Here 6 elemental crystals are compared by their Young's modulus, product of resistivity and mean free path and mean nearest-neighbour distance, each value calculated with AM05 as implemented in VASP 6.6.1.

```
crystal  structure  Young's modulus (GPa)  resistivity × mean free path (×10⁻¹⁶ Ω m²)  mean nearest-neighbour distance (Å)
Ni             fcc                    282                                         3.8                                 2.45
Rh             fcc                    451                                         3.2                                 2.67
Ir             fcc                    621                                         3.7                                 2.70
Li             bcc                     11                                         9.5                                 2.98
Sr             hcp                     17                                        29.5                                 4.21
Rb             bcc                      2                                        25.8                                 4.91
```

At the top of the range stands Ir, with a Young's modulus of 621 GPa. At the bottom stands Rb, with 2 GPa. If the rows are compared pairwise, the one with the larger product of resistivity and mean free path usually has the lower Young's modulus.

Compare Ir with Rh. With 3.7 ×10⁻¹⁶ Ω m² against 3.2 ×10⁻¹⁶ Ω m², Ir has the larger product of resistivity and mean free path, and still its Young's modulus is higher: 621 GPa against 451 GPa. Splitting the table helps. For the 3 crystals that have the fcc structure, the mean Young's modulus is 451 GPa, and for the remaining ones it is 10 GPa.